What follows are calculated change in volume per atom and distance to the site's neighbours for 14 point defects in crystals that contain hafnium. I did the calculations in UPET at the PET-OMat-S level.

| crystal | crystal structure | defect | change in volume (%) | mean distance to neighbours (Å) |
|---|---|---|---|---|
| Hf3Al2WC2 | P3m1 | Si-doped, cell of 32 atoms | 3.43 | 2.4264 |
| ZrHfC | Pmn2_1 | Mo-doped, cell of 24 atoms | -1.84 | 2.1775 |
| Hf4CN3 | Cmmm | 12.5% Zr | 0.49 | 2.3071 |
| KLaHf2O6 | I-42m | Sc-doped, cell of 40 atoms | -1.47 | 2.0878 |
| ZrHfSi2O8 | I-4m2 | 16.7% Ga | 2.07 | 1.8140 |
| HfSiC2 | R3m | 3.85% P, +2.25% biaxial strain in the (0001) plane | 1.13 | 2.3797 |
| ZrHfTi2Si4 | Pm | 6.25% As | 0.41 | 2.6826 |
| Hf2SN2 | P-3m1 | 8.33% C | 0.79 | 2.1341 |
| HfCo2Si2 | I4/mmm | Ge-doped, cell of 25 atoms | 0.88 | 2.3188 |
| HfCu2Te3 | C2/m | Zn-doped, cell of 24 atoms | 0.96 | 2.8485 |
| HfTi2Pt4Sb4 | I-42m | Ta-doped, cell of 44 atoms | 0.30 | 2.6566 |
| HfTiSi2 | Pmn2_1 | 12.5% Zr | 1.20 | 2.7098 |
| Hf2SiGeO8 | I-4m2 | 12.5% N | 1.62 | 1.7324 |
| HfSi | Pnma | 6.25% Nb | -0.65 | 2.7300 |

I looked for a trend between change in volume per atom and distance to the site's neighbours, but the values look scattered. The spread in change in volume per atom is set by Si-doped Hf3Al2WC2, at 3.43 %, and Mo-doped ZrHfC, at -1.84 %.